### Table of shear modulus and lattice parameter c: crystals with the rutile structure

For 6 crystals with the rutile structure, the shear modulus and lattice parameter c below were computed with MACE-MPA-0+D3(BJ) using MACE. No calculation is needed for the mean atomic mass: the formula gives it.

| crystal | shear modulus (GPa) | mean atomic mass (u) | c (Å) |
|---|---|---|---|
| SiO2 | 210.9 | 20.0 | 2.690 |
| GeO2 | 134.2 | 34.9 | 2.900 |
| HfO2 | 103.6 | 70.2 | 3.216 |
| TiO2 | 99.8 | 26.6 | 2.956 |
| SnO2 | 85.5 | 50.2 | 3.218 |
| SeI2 | 4.6 | 110.9 | 3.821 |

At the extremes of shear modulus stand SiO2 with 210.9 GPa and SeI2 with 4.6 GPa. Crystals with a higher shear modulus mostly have a smaller lattice parameter c. The trend fails for HfO2 against TiO2. With the higher shear modulus (103.6 GPa against 99.8 GPa), HfO2 has the larger lattice parameter c (3.216 Å against 2.956 Å).